Using AM05 as implemented in SIESTA 5.4.2, the volume per atom and band gap were computed for 9 crystals of three elements. The table summarizes these values. Unlike the other columns, the mean atomic mass is not calculated but is fixed by the chemical formula.

| crystal | volume per atom (Å³) | band gap (eV) | mean atomic mass (u) |
|---|---|---|---|
| BaSrBi (Imm2) | 41.03 | 0.000 | 145 |
| CdHgS2 (Ima2) | 24.99 | 0.402 | 94 |
| Ge2SeS (R-3m) | 20.91 | 0.000 | 64 |
| SrZn2P2 (P-3m1) | 20.03 | 0.829 | 56 |
| Rb2MnF6 (Fm-3m) | 17.75 | 2.405 | 38 |
| FeTeS (Pmn2_1) | 16.82 | 0.197 | 72 |
| BaZrO3 (I4/mcm) | 14.75 | 3.076 | 55 |
| VSbO5 (Pm) | 12.70 | 0.437 | 36 |
| Sc3GaO6 (R3) | 11.17 | 4.272 | 30 |

A larger volume per atom usually goes together with a higher mean atomic mass in this table. Not every pair follows this rule. With 20.03 Å³ against 16.82 Å³, SrZn2P2 has a larger volume per atom than FeTeS, but its mean atomic mass is lower: 56 u compared with 72 u. Averaged over the 3 crystals that contain oxygen, the volume per atom is 12.87 Å³. For the remaining crystals the mean is 23.59 Å³.